For each of 8 elemental crystals, the bulk modulus, minimum direct gap and volume per atom were calculated with SCC-DFTB in DFTB+ 25.1 and entered in the table below.

```
crystal        bulk modulus (GPa)  minimum direct gap (eV)  volume per atom (Å³)
C (Ia-3)                   542.55                     4.23                 5.601
C (P4_32_12)               464.53                     7.33                 5.628
C (R-3)                    510.82                     6.03                 5.634
Si (R-3)                   100.13                     0.83                18.165
Si (diamond)                97.74                     1.27                20.340
Si (P6_3/mmc)               97.92                     1.26                20.368
Si (C2/m)                   89.94                     1.14                21.216
Si (Cmcm)                   85.11                     1.54                21.989
```

The bulk modulus and the volume per atom broadly run against each other: crystals whose bulk modulus is higher mostly have a smaller volume per atom. A departure from this is found for C (R-3) and C (P4_32_12). Although the bulk modulus of C (R-3) is higher (510.82 GPa versus 464.53 GPa), its volume per atom is larger (5.634 Å³ versus 5.628 Å³). Of the crystals in the table, Si (Cmcm) has the largest volume per atom, at 21.989 Å³, and C (Ia-3) the smallest, at 5.601 Å³. The 3 crystals that contain carbon have a mean volume per atom of 5.621 Å³, the remainder one of 20.416 Å³.